I used GPAW with PBE to calculate the defect formation energy, outward shift of the neighbours and maximum shift of a host atom of the 10 tellurium vacancies in crystals that contain selenium in this table.

<table>
<tr><th>crystal</th><th>crystal structure</th><th>defect</th><th>defect formation energy (eV)</th><th>mean outward shift of neighbours (Å)</th><th>max. shift of a host atom (Å)</th></tr>
<tr><td>Ge7Te4SeS2</td><td>Cm</td><td>Te vacancy (site 4 of 4), cell of 41 atoms</td><td>2.23</td><td>-0.19</td><td>1.0</td></tr>
<tr><td>BiSbTe2Se</td><td>–</td><td>Te vacancy (next to 3 Sb), sheet, cell of 34 atoms</td><td>1.43</td><td>-0.06</td><td>0.1</td></tr>
<tr><td>Hf3Te3Se2S</td><td>–</td><td>Te vacancy (site 2 of 3), sheet, cell of 26 atoms</td><td>2.35</td><td>0.30</td><td>0.3</td></tr>
<tr><td>Ga2TeSe</td><td>–</td><td>Te vacancy (site 3 of 3), sheet, cell of 35 atoms</td><td>2.12</td><td>-0.15</td><td>0.6</td></tr>
<tr><td>Pt2TeSe3</td><td>–</td><td>Te vacancy, sheet, cell of 23 atoms</td><td>1.66</td><td>-0.08</td><td>0.3</td></tr>
<tr><td>Zn2TeSe</td><td>P3m1</td><td>Te vacancy (site 1 of 3), cell of 35 atoms</td><td>2.82</td><td>-0.36</td><td>0.7</td></tr>
<tr><td>Sb4Te5Se</td><td>–</td><td>Te vacancy (site 2 of 3), sheet, cell of 19 atoms</td><td>1.20</td><td>-0.06</td><td>0.2</td></tr>
<tr><td>PtTeSe</td><td>–</td><td>Te vacancy (site 1 of 3), sheet, cell of 35 atoms</td><td>1.89</td><td>0.11</td><td>0.2</td></tr>
<tr><td>Cd8Te6SeS</td><td>Pmm2</td><td>Te vacancy (site 3 of 3), cell of 31 atoms</td><td>2.33</td><td>-0.13</td><td>0.9</td></tr>
<tr><td>GeBi2Te2Se2</td><td>–</td><td>Te vacancy (6-fold site), sheet, cell of 27 atoms</td><td>1.40</td><td>-0.08</td><td>0.3</td></tr>
</table>

The outward shift of the neighbours ranges from -0.36 Å for the Te vacancy in Zn2TeSe to 0.30 Å for the Te vacancy in Hf3Te3Se2S. On the whole, the maximum shift of a host atom is smaller where the outward shift of the neighbours is larger. The Te vacancy in Hf3Te3Se2S and the Te vacancy in BiSbTe2Se go against this. The Te vacancy in Hf3Te3Se2S has the larger outward shift of the neighbours of the two, 0.30 Å compared with -0.06 Å, but its maximum shift of a host atom, 0.3 Å, is larger than the 0.1 Å of the Te vacancy in BiSbTe2Se. Neutral defects only. The pure elements are the reservoir for the atoms exchanged.